**Table of elastic constant C11 and elastic constant C44 for crystals that contain oxygen**

We calculated the elastic constant C11 and elastic constant C44 of 14 crystals that contain oxygen with rigid-ion Morse, using LAMMPS, and list them in the following table.

```
crystal             C11 (GPa)  C44 (GPa)
Ba3SnO5 (I4/mcm)        81.24       38.9
TiGeO4 (F-43m)         123.09       44.3
Ba4SrO5 (I4/m)         126.65       18.6
Ba4CaO5 (I4/m)         131.60       19.7
Mg2GeO4 (P-3m1)        146.27       53.8
MgO (P6_3mc)           165.82       29.2
ZnO (wurtzite)         213.15       43.2
Ba3Sn2O7 (I4/mmm)      216.00       40.9
Ba2Zr2Ti3O12 (R-3)     238.19       61.5
Sr3ZrTiO7 (I4mm)       279.29       53.0
Ba3Ti2SnO9 (P-3m1)     296.67       77.8
Sc2O3 (R-3)            343.43       75.0
MgSiO3 (R-3)           361.63       64.2
SiGeO4 (P-42_1m)       447.13      151.3
```

- The elastic constant C44 is usually higher where the elastic constant C11 is higher.
- MgO runs against this trend: its elastic constant C11 is higher than that of TiGeO4 (165.82 GPa against 123.09 GPa), yet its elastic constant C44 is lower (29.2 GPa against 44.3 GPa).
- Of all entries, SiGeO4 has the highest elastic constant C44, at 151.3 GPa, and Ba4SrO5 the lowest elastic constant C44, at 18.6 GPa.
- Averaged over the 3 crystals that contain germanium, the elastic constant C44 is 83.1 GPa, against 47.5 GPa for the rest.